I ran LDA calculations in VASP on 9 films with (010) faces to get their density of states near the Fermi level, work function and mean nearest-neighbour distance. The table gives the results.

| crystal | crystal structure | film | DOS within 0.2 eV of the Fermi level (states/eV per atom) | work function (eV) | mean nearest-neighbour distance (Å) |
|---|---|---|---|---|---|
| InSb(010) | Pmmn | 11.7 Å | 0.437 | 4.55 | 3.00 |
| CdNiPt2(010) | C2/m | 4.1 Å | 1.831 | 5.08 | 2.56 |
| PdPtSi2(010) | Pmn2_1 | 16.6 Å | 0.372 | 5.14 | 2.40 |
| TiTaSi4(010) | P2_1/m | 7.1 Å | 0.412 | 4.58 | 2.45 |
| TiVCo2Si2(010) | P2_1/m | 7.2 Å | 1.122 | 4.81 | 2.28 |
| TiSi2(010) | Fddd | 8.1 Å | 0.539 | 4.75 | 2.48 |
| RbKRe4As4(010) | C2/m | 5.9 Å | 0.976 | 4.09 | 2.65 |
| TiMoSi2(010) | P2_1/m | 7.9 Å | 0.817 | 4.78 | 2.45 |
| Co3NiSi2(010) | P2_1/m | 5.5 Å | 1.242 | 5.22 | 2.28 |

Co3NiSi2(010) has the largest work function in the table, 5.22 eV, and RbKRe4As4(010) the smallest, 4.09 eV. Crystals with a larger work function mostly have a smaller mean nearest-neighbour distance, though not without exceptions.

CdNiPt2(010) does not fit this: its work function is larger than that of TiTaSi4(010) (5.08 eV against 4.58 eV), yet its mean nearest-neighbour distance is larger (2.56 Å against 2.45 Å). I get a mean work function of 4.88 eV for the 6 crystals that contain silicon and 4.57 eV for the remaining ones.